For 10 silicon-doped crystals, the change in volume per atom, distance to the site's neighbours and substitution energy given here come from SevenNet-0 calculations run in SevenNet 0.13.0.

\begin{tabular}{lrrrrr}
\hline
crystal & crystal structure & defect & change in volume (\%) & mean distance to neighbours (Å) & substitution energy (eV) \\
\hline
Al2GaInO6 & R3 & Si-doped, cell of 40 atoms & -1.1 & 1.842 & -1.35 \\
NbP & I4\_1md & Si-doped, cell of 36 atoms & 0.4 & 2.580 & 0.96 \\
Ge & diamond & Si-doped, cell of 54 atoms & -0.4 & 2.444 & -0.07 \\
WMoC & I-4m2 & Si-doped, cell of 30 atoms & 1.9 & 2.380 & 2.69 \\
AlIn3B2Sb6 & C222 & Si-doped, cell of 24 atoms & -1.9 & 2.052 & 0.38 \\
GaNi & CsCl type & Si-doped, cell of 32 atoms & -0.7 & 2.417 & -0.24 \\
Ga2InAs3 & Imm2 & Si-doped, cell of 30 atoms & -0.2 & 2.486 & 0.84 \\
Al2GaCo2 & P3m1 & Si-doped, cell of 30 atoms & -0.9 & 2.354 & -0.19 \\
ZnS & R3m & Si-doped, cell of 30 atoms & 0.3 & 2.217 & 1.99 \\
AlB5N6 & R3 & Si-doped, cell of 48 atoms & 4.9 & 1.957 & 9.08 \\
\hline
\end{tabular}

A higher substitution energy generally goes with a larger change in volume per atom across these crystals. The tendency does not hold for Si-doped AlIn3B2Sb6 and Si-doped GaNi. With a higher substitution energy (0.38 eV against −0.24 eV), Si-doped AlIn3B2Sb6 still has a smaller change in volume per atom (−1.9 % against −0.7 %).

Each defect is neutral, and atoms that are added or removed are exchanged with the pure elements.